**Computed density and minimum optical phonon frequency: crystals that contain oxygen**

The table lists density and minimum optical phonon frequency for 7 crystals that contain oxygen, calculated with MACE-MPA-0 in MACE 0.3.16.

| crystal | density (g/cm³) | min. optical phonon at Γ (cm⁻¹) |
|---|---|---|
| YSc3Al2O9 (P3m1) | 4.3 | -224.25 |
| CaTi2PbO6 (I-42m) | 6.0 | -132.80 |
| InAgO (Cmme) | 6.5 | -55.53 |
| LuAlO3 (R-3c) | 8.3 | -47.16 |
| NiSnBi2O6 (Cm) | 8.1 | -39.58 |
| LiAu7O4 (C2/m) | 11.6 | 24.73 |
| BiFeO3 (R3c) | 7.9 | 82.23 |

A higher density is mostly found in crystals whose minimum optical phonon frequency is higher. BiFeO3 does not fit this trend. Its minimum optical phonon frequency is higher than that of LuAlO3 (82.23 cm⁻¹ against -47.16 cm⁻¹), yet its density is lower (7.9 g/cm³ against 8.3 g/cm³). The highest density belongs to LiAu7O4 (11.6 g/cm³), the lowest to YSc3Al2O9 (4.3 g/cm³).

A negative frequency in the table marks an imaginary mode. Such a mode means the structure is unstable as given.